### Crystals of space group R32 that contain oxygen: transverse speed of sound, density and longitudinal speed of sound

The table collects SevenNet-l3i5 results from SevenNet for the transverse speed of sound, density and longitudinal speed of sound of 16 crystals of space group R32 that contain oxygen.

```
crystal     transverse speed of sound (km/s)  density (g/cm³)  longitudinal speed of sound (km/s)
ZnSiO3                                  3.73            5.097                               7.627
MgSnO3                                  3.63            5.415                               6.641
HgPbO3                                  1.46            9.905                               3.674
ScAl2GaO6                               4.66            4.458                               8.693
ScAlO3                                  4.99            3.853                               9.167
YAlO3                                   3.90            4.662                               7.429
LaScO3                                  3.08            5.257                               6.094
Sc4S3O3                                 3.32            3.349                               6.705
HgGeO3                                  1.68            8.710                               4.460
ScGaO3                                  3.90            4.904                               7.566
La3AlO6                                 2.72            5.728                               5.429
CdPbO3                                  2.09            8.345                               4.401
CdSnO3                                  2.49            6.849                               5.338
ZnSnO3                                  2.74            6.468                               5.776
LiTa2AgO6                               2.96            8.069                               5.435
RbZn2BO3F2                              2.19            3.225                               3.829
```

The transverse speed of sound and the density run in opposite directions, with a higher transverse speed of sound generally going with a lower density. Compared with RbZn2BO3F2, MgSnO3 has a higher transverse speed of sound (3.63 km/s against 2.19 km/s) but a higher density (5.415 g/cm³ against 3.225 g/cm³), contrary to the trend. The highest density belongs to HgPbO3, with 9.905 g/cm³. At the other end, the density of RbZn2BO3F2 is lowest, with 3.225 g/cm³.